Crystals of space group Fd-3m and their volume per atom and band gap

Calculations with PBEsol in VASP provide the volume per atom and band gap of 6 crystals of space group Fd-3m, which are given in the table below.

| crystal | volume per atom (Å³) | band gap (eV) |
|---|---|---|
| Sn2Bi2O7 | 13.6 | 2.639 |
| Si2Bi2O7 | 10.9 | 2.614 |
| Ge2Bi2O7 | 12.0 | 2.277 |
| ScGaN2 | 10.3 | 1.285 |
| Ta3Ni2Si | 14.1 | 0.000 |
| Nb2CN | 10.8 | 0.000 |

Along Si2Bi2O7 2.614 eV, Ge2Bi2O7 2.277 eV, Sn2Bi2O7 2.639 eV, where one element descends its group, the band gap does not move steadily up or down. The band gap does not follow the volume per atom in any evident way here. For the 3 crystals that contain oxygen, the band gap averages 2.510 eV, against 0.428 eV for the other crystals. With volume per atom values of 10.9 Å³ and 10.8 Å³, Si2Bi2O7 and Nb2CN are close in this respect. Their band gaps, 2.614 eV and 0.000 eV, are not.